Calculated effective hole mass and minimum direct gap for crystals of three elements

For 9 crystals of three elements, I give the effective hole mass and minimum direct gap below. These are calculated values, obtained with r2SCAN as implemented in VASP. All calculations start from structures relaxed with r2SCAN+D3(BJ). The column for mean atomic mass is derived from each formula, not computed.

| crystal | structure | mean atomic mass (u) | hole mass (mₑ) | minimum direct gap (eV) |
|---|---|---|---|---|
| In2TeSe | P6_3mc | 109.05 | 0.2 | 0.6 |
| MgSn5O6 | P4mm | 59.49 | 1.3 | 1.6 |
| Cd2SO4 | P2/c | 45.84 | 0.5 | 2.9 |
| Bi2Te2Se | R-3m | 150.43 | 0.2 | 0.5 |
| GaIn2Se3 | P1 | 89.38 | 0.3 | 1.0 |
| Zn2SO4 | P2/c | 32.40 | 0.7 | 3.7 |
| Ga2SeS | Imm2 | 62.62 | 0.4 | 1.8 |
| SnPbAs2 | R3m | 118.94 | 0.4 | 0.7 |
| ZrHf4Se10 | C2/m | 106.33 | 0.5 | 1.1 |

For the 3 entries that contain oxygen, the mean effective hole mass comes to 0.8 mₑ. For the others it is 0.3 mₑ. As a rule, the minimum direct gap is larger where the effective hole mass is larger, with some exceptions. MgSn5O6 and Cd2SO4 do not fit the tendency. With 1.3 mₑ against 0.5 mₑ, MgSn5O6 has the larger effective hole mass, while its minimum direct gap of 1.6 eV is smaller than the 2.9 eV of Cd2SO4. The tendency also fails for ZrHf4Se10 and Ga2SeS. I get 0.5 mₑ and 0.4 mₑ for the effective hole mass, so ZrHf4Se10 has the larger effective hole mass, but I get 1.1 eV and 1.8 eV for the minimum direct gap, so its minimum direct gap is smaller.